**Calculated volume per atom, effective electron mass and minimum direct gap of crystals that contain indium**

For 17 crystals that contain indium, we calculated the volume per atom, effective electron mass and minimum direct gap with vdW-DF-C09 in SIESTA 5.4.2, and the results are collected in the table below. Some of these crystals exist only on paper, and calculations of this kind cannot tell whether all of them can be made.

\begin{tabular}{lrrrr}
\hline
crystal & structure & volume per atom (Å³) & electron mass (mₑ) & minimum direct gap (eV) \\
\hline
VInSi2O8 & I-4m2 & 10.240 & 1.95 & 1.204 \\
Al2GaInO6 & P-3m1 & 10.435 & 0.28 & 2.612 \\
NbInSi2O8 & I-4m2 & 10.740 & 1.55 & 3.066 \\
ScAlIn2O6 & R3 & 11.494 & 0.29 & 2.755 \\
Sc2GaInO6 & P-3m1 & 12.301 & 0.28 & 2.001 \\
Lu2GaInO6 & P-3m1 & 13.565 & 0.21 & 0.992 \\
LiInO2 & P6\_3/mmc & 13.887 & 0.30 & 1.789 \\
Y2GaInO6 & P-3m1 & 14.162 & 0.22 & 1.122 \\
InBSbP & R3m & 22.118 & 0.33 & 0.691 \\
Ga7InAs3P5 & Cm & 22.314 & 0.06 & 0.882 \\
Al7InAs3P5 & Cm & 22.402 & 0.34 & 1.573 \\
InSb3S6 & R3m & 23.348 & 0.22 & 0.310 \\
GaIn4P5 & I-4 & 24.882 & 0.05 & 0.718 \\
AlIn2AsP2 & I-4m2 & 24.911 & 0.08 & 0.912 \\
InP & zinc blende & 25.967 & 0.04 & 0.508 \\
In4Se3S & P3m1 & 28.482 & 0.07 & 0.308 \\
InBiTeSe2 & R3m & 28.945 & 0.19 & 0.521 \\
\hline
\end{tabular}

VInSi2O8 shows the largest effective electron mass in the set, 1.95 mₑ, and InP the smallest, 0.04 mₑ. A larger effective electron mass mostly goes together with a smaller volume per atom. Exceptions do occur. Al7InAs3P5 has a larger effective electron mass than Lu2GaInO6 (0.34 mₑ against 0.21 mₑ), yet its volume per atom is larger (22.402 Å³ against 13.565 Å³). Likewise, InBiTeSe2 shows a larger effective electron mass than GaIn4P5 (0.19 mₑ and 0.05 mₑ, respectively) but a volume per atom that is larger (28.945 Å³ against 24.882 Å³). The 8 crystals that contain oxygen have a mean effective electron mass of 0.64 mₑ, compared with 0.15 mₑ for the rest.